# Crystals that contain yttrium: effective electron mass, formation energy and band gap

We calculate the effective electron mass, formation energy and band gap of 13 crystals that contain yttrium with PBEsol, using VASP, and collect the results below. We take the mean atomic mass from the formula. It is not a calculation result.

```json
[
  {"crystal": "YGaIn4N6", "structure": "Cm", "electron mass (mₑ)": 0.11, "mean atomic mass (u)": 58.5, "formation energy (eV/atom)": -0.3659, "band gap (eV)": 0.644},
  {"crystal": "YSc3Al2N6", "structure": "C2/m", "electron mass (mₑ)": 0.21, "mean atomic mass (u)": 30.1, "formation energy (eV/atom)": -1.6574, "band gap (eV)": 0.385},
  {"crystal": "Y2Ga3N5", "structure": "I4/mmm", "electron mass (mₑ)": 0.22, "mean atomic mass (u)": 45.7, "formation energy (eV/atom)": -0.7605, "band gap (eV)": 0.392},
  {"crystal": "YSc2In3N6", "structure": "Imm2", "electron mass (mₑ)": 0.26, "mean atomic mass (u)": 50.6, "formation energy (eV/atom)": -0.8912, "band gap (eV)": 0.485},
  {"crystal": "YSc3Ga2N6", "structure": "Cm", "electron mass (mₑ)": 0.30, "mean atomic mass (u)": 37.3, "formation energy (eV/atom)": -1.3268, "band gap (eV)": 1.944},
  {"crystal": "YSc2Al2N5", "structure": "Immm", "electron mass (mₑ)": 0.31, "mean atomic mass (u)": 30.3, "formation energy (eV/atom)": -1.5398, "band gap (eV)": 0.442},
  {"crystal": "YSc4Ga2N7", "structure": "Cm", "electron mass (mₑ)": 0.42, "mean atomic mass (u)": 36.2, "formation energy (eV/atom)": -1.4510, "band gap (eV)": 0.532},
  {"crystal": "Li3YBr6", "structure": "Fm-3m", "electron mass (mₑ)": 0.43, "mean atomic mass (u)": 58.9, "formation energy (eV/atom)": -1.5656, "band gap (eV)": 2.954},
  {"crystal": "Y2Si2O7", "structure": "P2_1/c", "electron mass (mₑ)": 0.50, "mean atomic mass (u)": 31.5, "formation energy (eV/atom)": -3.3408, "band gap (eV)": 4.951},
  {"crystal": "LaYGa2O6", "structure": "Fm-3m", "electron mass (mₑ)": 0.52, "mean atomic mass (u)": 46.3, "formation energy (eV/atom)": -2.6627, "band gap (eV)": 2.957},
  {"crystal": "La4LuYO9", "structure": "Cm", "electron mass (mₑ)": 1.30, "mean atomic mass (u)": 64.2, "formation energy (eV/atom)": -3.5241, "band gap (eV)": 3.858},
  {"crystal": "YHf2TaO8", "structure": "I-4", "electron mass (mₑ)": 1.87, "mean atomic mass (u)": 62.9, "formation energy (eV/atom)": -3.4629, "band gap (eV)": 3.832},
  {"crystal": "Y4TaNb2SbO16", "structure": "C2", "electron mass (mₑ)": 2.79, "mean atomic mass (u)": 45.8, "formation energy (eV/atom)": -3.1144, "band gap (eV)": 3.262}
]
```

In general, where the effective electron mass is larger, the formation energy is lower. Compare YSc3Ga2N6 and YSc3Al2N6. The effective electron mass of YSc3Ga2N6 is larger, 0.30 mₑ against 0.21 mₑ, yet its formation energy of -1.3268 eV/atom is higher than the -1.6574 eV/atom of YSc3Al2N6. Crystals that contain oxygen, 5 in all, average -3.2210 eV/atom in formation energy, against -1.1948 eV/atom for the remainder. At -0.3659 eV/atom, the formation energy of YGaIn4N6 is the highest in the set. La4LuYO9 has the lowest, -3.5241 eV/atom.